## Calculated isotopically pure lattice thermal conductivity at 300 K, elastic constant C12 and Debye temperature across crystals that contain selenium

The table lists 6 crystals that contain selenium. For each one it gives the isotopically pure lattice thermal conductivity at 300 K, elastic constant C12 and Debye temperature. All values were calculated with PET-MAD-S 1.6 in UPET.

| crystal | structure | lattice thermal conductivity at 300 K, single isotopes (W/(m K)) | C12 (GPa) | elastic Debye temperature (K) |
|---|---|---|---|---|
| MgAl2Se4 | spinel | 8 | 59.4 | 324.02 |
| ZnSe | zinc blende | 23 | 47.9 | 280.52 |
| Mg3Zn3Se2S4 | P3m1 | 13 | 46.9 | 313.17 |
| Zn3CdTe2Se2 | P3m1 | 5 | 33.2 | 216.97 |
| LiGaSe2 | I-42d | 10 | 25.2 | 244.08 |
| HgAl2Se4 | I-4 | 2 | 24.0 | 228.14 |

MgAl2Se4 has the highest Debye temperature in the table, at 324.02 K. Zn3CdTe2Se2 has the lowest, at 216.97 K. In most cases, the crystal with the higher Debye temperature also has the higher elastic constant C12. Not every crystal fits. Mg3Zn3Se2S4 has a higher Debye temperature than ZnSe, 313.17 K against 280.52 K. Yet its elastic constant C12 is lower, 46.9 GPa against 47.9 GPa.